Computed mean nearest-neighbour distance and formation energy across crystals of four elements

This table holds calculated mean nearest-neighbour distance and formation energy for 8 crystals of four elements. The method was PBEsol, and the program was VASP.

```
crystal	structure	mean nearest-neighbour distance (Å)	formation energy (eV/atom)
NaAsTeSe	P3m1	2.651	-0.19
YAl2SiGe	P3m1	2.591	-0.43
Ti2TaNbSi8	Amm2	2.502	-0.55
Al5InAs5P	Cm	2.436	-0.41
Ba3HfTiO7	I4mm	2.187	-3.28
HfW2CN2	P-3m1	2.187	-0.59
TiW3CN3	P3m1	2.152	-0.59
BaZrFe2O6	R3	2.027	-2.24
```

The formation energy is highest for NaAsTeSe and lowest for Ba3HfTiO7. The two values are -0.19 eV/atom and -3.28 eV/atom. A larger mean nearest-neighbour distance usually goes with a higher formation energy in this table. Ba3HfTiO7 goes against this. Its mean nearest-neighbour distance is larger than that of TiW3CN3 (2.187 Å against 2.152 Å). Yet its formation energy is lower (-3.28 eV/atom against -0.59 eV/atom).